Calculated density, minimum direct gap and mean nearest-neighbour distance for 7 crystals that contain gallium. Method: r2SCAN. Code: unnamed code.

```
crystal,structure,density (g/cm³),minimum direct gap (eV),mean nearest-neighbour distance (Å)
ScGaSi2O7,C2,3.94,4.9,1.696
ScGaO3,R3c,5.10,4.7,1.957
LaLuGa2O6,I-42m,8.14,4.4,2.040
Al2GaBN4,Pm,4.18,3.9,1.738
LiGaSe2,I-42d,4.17,2.7,2.447
Y2ScGaN4,R3m,5.80,1.8,2.299
AlGa2InAs4,P3m1,4.99,0.7,2.478
```

ScGaSi2O7 has the largest minimum direct gap in the table, 4.9 eV. AlGa2InAs4 has the smallest, 0.7 eV. Crystals with a larger mean nearest-neighbour distance mostly have a smaller minimum direct gap. Not without exceptions. One case that does not fit: ScGaO3 against Al2GaBN4. The mean nearest-neighbour distance of ScGaO3 is larger (1.957 Å against 1.738 Å). Its minimum direct gap is larger (4.7 eV against 3.9 eV). The 3 crystals that contain oxygen average 4.7 eV in minimum direct gap. The others average 2.3 eV.